This table gives calculated substitution energy, distance to the site's neighbours and change in volume per atom for 12 point defects in crystals that contain oxygen. The method is MACE-MPA-0, and the calculations were done in MACE.

```
crystal    crystal structure                      defect  substitution energy (eV)  mean distance to neighbours (Å)  change in volume (%)
K2BiSbO6                  R3  Ge-doped, cell of 40 atoms                      1.02                             1.96                 -1.72
InGaZnO4                 R3m  Si-doped, cell of 28 atoms                     -1.40                             1.77                 -1.35
LaAl2BiO6                R32  Zr-doped, cell of 40 atoms                     -3.86                             2.21                 -1.14
Sc6In2O                Fm-3m  Pb-doped, cell of 36 atoms                      0.20                             3.21                  0.31
MgZnSn2O6                 R3  In-doped, cell of 40 atoms                      1.19                             2.21                  0.46
CaCu2O3                 Pmmn  Bi-doped, cell of 48 atoms                      4.00                             2.40                  0.72
TaInSi2O8              I-4m2  Pb-doped, cell of 48 atoms                      2.40                             2.33                  1.60
AlGa2InO6                 R3  Mg-doped, cell of 40 atoms                      1.82                             2.10                  1.70
SiO2                  P6_322  Ga-doped, cell of 36 atoms                      4.46                             1.82                  2.47
ZrHfTi2O8               Cmm2  Bi-doped, cell of 48 atoms                      7.72                             2.26                  2.58
MgScGaO4                 R3m  In-doped, cell of 28 atoms                      3.27                             2.09                  3.07
InCuO2                  R-3m  Se-doped, cell of 28 atoms                      3.20                             2.13                  4.49
```

Where the change in volume per atom is larger, the substitution energy is mostly higher too. Se-doped InCuO2 and Ga-doped SiO2 go against this. Although Se-doped InCuO2 has the larger change in volume per atom of the two (4.49 % and 2.47 %), its substitution energy of 3.20 eV is lower than the 4.46 eV of Ga-doped SiO2. Among these crystals, Bi-doped ZrHfTi2O8 has the highest substitution energy (7.72 eV) and Zr-doped LaAl2BiO6 the lowest substitution energy (-3.86 eV).

All defects here are neutral, and their energies refer to exchange of atoms with the pure elements.